The table lists the volume per atom and density of 7 crystals of three elements, calculated with PBE in VASP. The mean atomic mass is not a calculated result but follows from the formula.

```
crystal,structure,mean atomic mass (u),volume per atom (Å³),density (g/cm³)
SmTa3Cl2,P-3m1,127.4,22.22,9.5
Y2AsN,P4/mmm,66.7,20.09,5.5
ZnSnS2,P4/mmm,62.1,21.84,4.7
Al3InAs4,I-42m,61.9,24.82,4.1
Sc2AsSe,P-4m2,61.0,28.06,3.6
Mg5SnN2,P3m1,33.5,17.27,3.2
Ca2Ge2N,P6/mmm,47.9,27.65,2.9
```

The density ranges from 2.9 g/cm³ for Ca2Ge2N to 9.5 g/cm³ for SmTa3Cl2. Crystals with a higher mean atomic mass mostly have a higher density as well, though not without exception. The tendency does not hold for Ca2Ge2N and Mg5SnN2. With 47.9 u against 33.5 u, Ca2Ge2N leads in mean atomic mass, while its density of 2.9 g/cm³ is lower than the 3.2 g/cm³ of Mg5SnN2. Although Ca2Ge2N has heavier atoms than Mg5SnN2, its density is lower. Its volume per atom of 27.65 Å³, compared with 17.27 Å³ for Mg5SnN2, accounts for this, as density equals mean atomic mass over volume per atom.